This table contains calculated values of the minimum direct gap and volume per atom for 10 crystals of space group Cmcm. The calculations were made with rev-vdW-DF2 in Quantum ESPRESSO. The mean atomic mass is not a calculated result but follows from the formula.

```
crystal,mean atomic mass (u),minimum direct gap (eV),volume per atom (Å³)
Ge2SbSe2I3,100.71,0.913,29.844
PbTe,167.40,0.961,34.014
WO2F2,50.77,3.807,13.046
AgCl,71.66,1.871,20.101
TlCl,119.91,2.315,30.529
GeS,52.34,0.951,20.156
InI,120.86,1.268,37.110
KI,83.00,3.633,40.775
CuBiSeCl2,84.48,0.722,22.993
Ge2SbS2I3,88.98,0.744,28.163
```

A tendency is seen for the volume per atom to be larger in crystals whose mean atomic mass is higher. This does not hold for Ge2SbSe2I3 and KI. The mean atomic mass of Ge2SbSe2I3 is higher, 100.71 u against 83.00 u, while its volume per atom is smaller, 29.844 Å³ against 40.775 Å³.

KI and CuBiSeCl2 have nearly the same mean atomic mass (83.00 u and 84.48 u), but their volume per atom differs clearly (40.775 Å³ and 22.993 Å³). The mean volume per atom is 33.973 Å³ for the 4 crystals that contain iodine and 23.473 Å³ for all others in the table. The largest volume per atom in the table is found for KI (40.775 Å³), the smallest for WO2F2 (13.046 Å³).